# Point defects in crystals that contain oxygen, maximum gap near the Fermi level, distance to the site's neighbours and change in volume per atom

Computed with r2SCAN (unnamed code): maximum gap near the Fermi level, distance to the site's neighbours and change in volume per atom for 9 point defects in crystals that contain oxygen.

| crystal | crystal structure | defect | max. gap near the Fermi level (eV) | mean distance to neighbours (Å) | change in volume (%) |
|---|---|---|---|---|---|
| MgO2 | Pa-3 | Se-doped, cell of 48 atoms | 3.6 | 1.81 | 3.911 |
| BeO | P4_2/mnm | Sb-doped, cell of 64 atoms | 1.9 | 2.18 | 4.614 |
| W3MoO12 | P4 | V-doped, cell of 32 atoms | 0.5 | 1.81 | 1.731 |
| Ba2CoO4 | Pnma | Fe-doped, cell of 28 atoms | 0.4 | 1.78 | -0.108 |
| AuPO4 | C2/c | 6.25% Se | 2.3 | 2.19 | 9.847 |
| ZrO2 | P2_1/c | 25% Lu | 3.9 | 2.24 | 2.835 |
| LiTaO3 | R3c | Se-doped, cell of 40 atoms | 1.3 | 2.52 | 3.295 |
| GaAgO2 | R-3m | Al-doped, cell of 52 atoms | 1.2 | 1.93 | -0.619 |
| WO3 | P2_1/c | Bi-doped, cell of 32 atoms | 1.8 | 2.07 | 3.654 |

The maximum gap near the Fermi level and the change in volume per atom tend to move together: larger maximum gap near the Fermi level, larger change in volume per atom. ZrO2 with 25% Lu breaks the pattern relative to Sb-doped BeO, with a larger maximum gap near the Fermi level (3.9 eV vs 1.9 eV) but a smaller change in volume per atom (2.835 % vs 4.614 %). The largest maximum gap near the Fermi level belongs to ZrO2 with 25% Lu (3.9 eV) and the smallest to Fe-doped Ba2CoO4 (0.4 eV).